For 8 crystals of space group Pna2_1, the minimum direct gaps given here were calculated with HSE06@PBE, using GPAW. The structural parameters on which these values rest were obtained in an earlier relaxation with LDA. The column giving the mean atomic mass follows from the formula and therefore carries no computational uncertainty.

```
crystal  minimum direct gap (eV)  mean atomic mass (u)
LiGaO2                       5.3                 27.17
MgGeN2                       4.3                 31.24
MoO3                         3.2                 35.99
MgSiN2                       6.2                 20.10
NaNbO3                       4.4                 32.78
MgSiP2                       2.6                 28.58
MgSiAs2                      2.3                 50.56
ZnGeN2                       3.4                 41.51
```

At the upper end of the minimum direct gap values stands MgSiN2, with 6.2 eV. At the lower end stands MgSiAs2, with 2.3 eV. A tendency can be seen for the mean atomic mass to be lower in those crystals whose minimum direct gap is larger. The tendency does not hold for NaNbO3 and MgSiP2. With a minimum direct gap of 4.4 eV, NaNbO3 exceeds MgSiP2 (2.6 eV) in this respect, but its mean atomic mass of 32.78 u is higher than that of MgSiP2, which is 28.58 u.